Computed density of states near the Fermi level and work function for films with (100) faces

Using r2SCAN in VASP, we calculated the density of states near the Fermi level and work function of 15 films with (100) faces, and the results are listed below. For the record, PBE was used to relax the crystal structures before these values were calculated.

```
crystal         crystal structure                    film  DOS within 0.2 eV of the Fermi level (states/eV per atom)  work function (eV)
PdSi(100)                    Pnma                   5.6 Å                                                       0.43                 5.0
CoNiSi(100)                Pmn2_1                   5.5 Å                                                       1.15                 4.9
CoNiIrSi6(100)               I4mm                   7.7 Å                                                       0.30                 4.9
NbNi3(100)                   Pmmn                   8.5 Å                                                       0.71                 4.8
NiPtSi2(100)               Pmn2_1                   5.3 Å                                                       0.43                 4.8
Co2Cu4Ag(100)                C2/m                  10.5 Å                                                       0.63                 4.6
LiFeAs(100)                P4/nmm                   3.8 Å                                                       0.47                 4.4
NbW2(100)                    Fmmm                   8.0 Å                                                       0.94                 4.1
TiSiGe(100)                  Fdd2                   3.7 Å                                                       0.55                 4.0
TiMoN(100)                  I-4m2                   4.2 Å                                                       0.52                 3.7
TiMo(100)                    Cmmm                   7.9 Å                                                       1.23                 3.6
LuZrSb(100)                I4/mmm                   6.4 Å                                                       1.10                 3.6
LaNi2P2(100)               I4/mmm                   4.0 Å                                                       0.52                 3.4
Zr2Zn(100)                      –  8 Å, Zn at the surface                                                       1.06                 3.4
Ti4NbN5(100)                 I4/m                  10.2 Å                                                       0.41                 2.9
```

Knowing the work function of a crystal in this set tells you little about its density of states near the Fermi level. On average, the work function is 4.7 eV for the 5 crystals that contain silicon, and 3.9 eV for the others.